# Computed Young's modulus, transverse speed of sound and Poisson's ratio for a set of crystals that contain sulfur

The Young's modulus, transverse speed of sound and Poisson's ratio given below for 9 crystals that contain sulfur were obtained from PET-OMAD-S calculations performed with UPET 0.3.1.

| crystal | Young's modulus (GPa) | transverse speed of sound (km/s) | Poisson's ratio |
|---|---|---|---|
| NaLi4Ag3S4 (P-43m) | 45.80 | 2.1 | 0.35 |
| ZnCd6S7 (Cm) | 50.64 | 2.0 | 0.36 |
| Mg3Zn3TeS5 (P3m1) | 55.24 | 2.4 | 0.34 |
| ZnCd2S3 (Imm2) | 58.56 | 2.1 | 0.35 |
| Zn5CdTe3S3 (P3m1) | 61.17 | 2.1 | 0.32 |
| BeCd2SeS2 (Imm2) | 63.76 | 2.2 | 0.34 |
| Zn6CdHgS8 (P3m1) | 72.38 | 2.4 | 0.33 |
| YScS2 (P4/mmm) | 120.36 | 3.3 | 0.30 |
| TiSF2 (P4/mmm) | 131.64 | 4.3 | 0.28 |

There is a general tendency for the Poisson's ratio to decrease as the Young's modulus increases. ZnCd6S7 and NaLi4Ag3S4 provide a counterexample. The Young's modulus of ZnCd6S7 is higher (50.64 GPa against 45.80 GPa), but the Poisson's ratio of ZnCd6S7 is higher (0.36 against 0.35). ZnCd6S7 shows the highest Poisson's ratio of all entries, 0.36. At the other end of the range lies TiSF2, with 0.28.